The table lists the minimum optical phonon frequencies of 12 crystals of three elements, calculated with r2SCAN in VASP. The mean atomic masses were derived from the formulas alone.

| crystal | structure | min. optical phonon at Γ (cm⁻¹) | mean atomic mass (u) |
|---|---|---|---|
| GaFe3N | Pm-3m | 157.53 | 50.3 |
| CaHfN2 | R-3m | 133.29 | 61.6 |
| SrTaO3 | cubic perovskite | 92.75 | 63.3 |
| CsIO3 | R3m | 80.80 | 61.6 |
| Mg3Cd2O5 | R-3m | 76.39 | 37.8 |
| CaCdPt2 | Heusler | 66.83 | 135.7 |
| MnCdS2 | R3m | 64.97 | 57.9 |
| Si3Ge2Sn | P3m1 | 60.29 | 58.0 |
| RbCdSb | P4/nmm | 35.48 | 106.5 |
| K2TeCl6 | Fm-3m | -46.33 | 46.5 |
| MnPbO3 | P6_3/mmc | -76.63 | 62.0 |
| RbGeBr3 | cubic perovskite | -88.97 | 79.6 |

Across the table, the minimum optical phonon frequency ranged from -88.97 cm⁻¹ for RbGeBr3 to 157.53 cm⁻¹ for GaFe3N. Sorting by the minimum optical phonon frequency did not bring the mean atomic mass into any clear order here.

The table gave phonon frequencies in which negative values represented imaginary modes. These modes indicated an unstable structure in the form considered.